Results for maximum gap near the Fermi level and change in volume per atom of point defects in crystals that contain sulfur

Below, 12 point defects in crystals that contain sulfur are listed together with their maximum gap near the Fermi level and change in volume per atom, which were obtained from PBEsol calculations in Quantum ESPRESSO.

| crystal | crystal structure | defect | max. gap near the Fermi level (eV) | change in volume (%) |
|---|---|---|---|---|
| HfSO | P2_13 | Cl-doped, cell of 24 atoms | 2.338 | 4.706 |
| Be3CdSe3S | R3m | N-doped, cell of 32 atoms | 2.321 | -3.265 |
| Al2CdS4 | spinel | 25% Mg | 2.043 | 2.251 |
| Zn5CdS6 | P3m1 | As-doped, cell of 36 atoms | 1.429 | 0.470 |
| Hf4S7O | P1 | 14.3% Cl | 1.052 | 0.052 |
| Zn2Cd2SeS3 | Cm | Ga-doped, cell of 32 atoms | 0.986 | -0.274 |
| Cd4TeS3 | P-43m | Br-doped, cell of 32 atoms | 0.590 | 2.375 |
| Cd3SeS2 | P3m1 | I-doped, cell of 36 atoms | 0.528 | 2.430 |
| ZnS | P6_3mc | 12.5% F | 0.482 | -2.280 |
| Cu2ZnSnS4 | I-4 | Se-doped, cell of 40 atoms | 0.374 | -0.175 |
| Cd2SeS | P-4m2 | P-doped, +3% biaxial strain in the (001) plane, cell of 32 atoms | 0.373 | -0.166 |
| CdS | wurtzite | 25% Sb | 0.346 | 0.451 |

In this set, the change in volume per atom and the maximum gap near the Fermi level appear to be unrelated. The largest maximum gap near the Fermi level in the table is found for Cl-doped HfSO (2.338 eV), the smallest for CdS with 25% Sb (0.346 eV).